This table holds the calculated lattice parameter a and formation energy of 11 crystals with the rock-salt structure. The calculations were done in GPAW at the MS2 level. Unlike the other columns, the mean atomic mass is simply worked out from the formula.

\begin{tabular}{lrrr}
\hline
crystal & mean atomic mass (u) & a (Å) & formation energy (eV/atom) \\
\hline
PbSe & 143.09 & 6.12 & -0.5141 \\
HgSe & 139.78 & 5.69 & -0.1025 \\
AgI & 117.39 & 6.05 & -0.1952 \\
TaC & 96.48 & 4.45 & -0.5934 \\
AgBr & 93.89 & 5.76 & -0.2863 \\
GeSe & 75.80 & 5.57 & -0.1825 \\
NbN & 53.46 & 4.39 & -1.0716 \\
NbC & 52.46 & 4.46 & -0.5971 \\
GaP & 50.35 & 5.12 & 0.0125 \\
TiN & 30.94 & 4.23 & -1.8172 \\
BN & 12.41 & 3.48 & 0.5798 \\
\hline
\end{tabular}

The largest lattice parameter a in the table belongs to PbSe, with 6.12 Å, and the smallest to BN, with 3.48 Å. Crystals with a higher mean atomic mass mostly have a larger lattice parameter a as well. This does not hold for TaC and GeSe. The mean atomic mass of TaC is higher (96.48 u against 75.80 u), but its lattice parameter a of 4.45 Å is smaller than the 5.57 Å of GeSe. Splitting the table helps here: the 3 crystals that contain nitrogen have an average lattice parameter a of 4.03 Å, the other crystals one of 5.40 Å.